For 9 crystals of space group I4mm, the volume per atom and density of states near the Fermi level were calculated with r2SCAN, using GPAW 26.7.0, and are collected in the table that follows. The column of mean atomic masses is derived from the formulas and not from the calculations.

```
crystal	mean atomic mass (u)	volume per atom (Å³)	DOS within 0.2 eV of the Fermi level (states/eV per atom)
BaIn2AgIr	133	25.4	0.574
LaFeGe3	83	18.8	0.485
Ba4BiSb	147	44.9	0.451
LaRuGe3	92	19.9	0.373
LaRhSn3	120	25.1	0.341
LaRhSi3	65	18.1	0.335
LaRhGe3	92	19.8	0.312
LaGa3Cu	82	19.1	0.289
LaIrGe3	110	19.9	0.286
```

On the whole, crystals with a larger volume per atom also have a higher mean atomic mass. Consider, as a counterexample, LaGa3Cu and LaFeGe3. The volume per atom is 19.1 Å³ for LaGa3Cu and 18.8 Å³ for LaFeGe3, whereas the mean atomic mass is 82 u and 83 u, so the mean atomic mass of LaGa3Cu is lower despite its larger volume per atom. The largest volume per atom in the table belongs to Ba4BiSb (44.9 Å³), the smallest to LaRhSi3 (18.1 Å³). The volume per atom increases steadily along LaRhSi3 18.1 Å³, LaRhGe3 19.8 Å³, LaRhSn3 25.1 Å³, where one element is replaced by the next one down its group.